## Crystals that contain silicon: minimum direct gaps

What follows is a table of 9 crystals that contain silicon. The minimum direct gaps in it were calculated at the PBEsol level with GPAW 26.7.0. Before these calculations, the structures had been relaxed with a different method, PBE. The mean atomic mass is listed for reference. It is fixed by the composition, not computed.

```
crystal           mean atomic mass (u)  minimum direct gap (eV)
Si3Ge (Pmn2_1)                      39                     0.34
ZrSiGe4N8 (C2/m)                    37                     0.69
Si2Ge (P-3m1)                       43                     1.05
WSiO5 (I4mm)                        42                     1.55
SiC2N4 (Cc)                         15                     1.64
Ge2SiN4 (R3m)                       33                     1.81
SiGe5N8 (F-43m)                     36                     1.81
ZrSi2Ge3N8 (Pm)                     34                     2.17
Si3N4 (I-43d)                       20                     4.09
```

In this set, Si3N4 has the largest minimum direct gap, 4.09 eV, and Si3Ge the smallest, 0.34 eV. Looking down the columns, crystals with a larger minimum direct gap usually show a lower mean atomic mass. ZrSi2Ge3N8 and SiC2N4 go against the trend. The minimum direct gap is larger for ZrSi2Ge3N8 (2.17 eV versus 1.64 eV), but the mean atomic mass of ZrSi2Ge3N8 (34 u) is higher than that of SiC2N4 (15 u). A further case is Si2Ge against Si3Ge. With 1.05 eV against 0.34 eV, Si2Ge has the larger minimum direct gap, but its mean atomic mass is higher: 43 u against 39 u. If you take the 6 entries that contain germanium, their minimum direct gap averages 1.31 eV. For the others the average is 2.43 eV.